The table lists the substitution energy and change in volume per atom of 8 zinc-doped crystals, calculated with PET-OMAD-S in UPET 0.3.1.

| crystal | crystal structure | defect | substitution energy (eV) | change in volume (%) |
|---|---|---|---|---|
| WSi2 | I4/mmm | Zn-doped, cell of 48 atoms | 0.93 | 0.3 |
| Ti10Ga6C | P-31m | Zn-doped, cell of 51 atoms | 0.98 | −0.1 |
| AlP | zinc blende | Zn-doped, cell of 32 atoms | 1.26 | −0.1 |
| Ti4AlInC2 | P-6m2 | Zn-doped, cell of 32 atoms | 0.60 | −0.2 |
| GaCu6Sn | P-6m2 | Zn-doped, cell of 48 atoms | 0.15 | −0.2 |
| GaCuSe2 | I-42d | Zn-doped, cell of 32 atoms | 0.03 | −0.4 |
| Ag | fcc | Zn-doped, cell of 27 atoms | −0.15 | −0.6 |
| Au5Sn | R32 | Zn-doped, cell of 24 atoms | −0.24 | −1.8 |

Ordered by change in volume per atom, the crystals fall roughly into the same order of substitution energy. One departure from this trend concerns Zn-doped WSi2 and Zn-doped AlP. Although the change in volume per atom of Zn-doped WSi2 is larger (0.3 % versus −0.1 %), its substitution energy is lower (0.93 eV versus 1.26 eV). No crystal in the table exceeds Zn-doped WSi2 in change in volume per atom, at 0.3 %, and none falls below Zn-doped Au5Sn, at −1.8 %.

The defects are neutral, and their energies refer to atoms exchanged with the pure elements.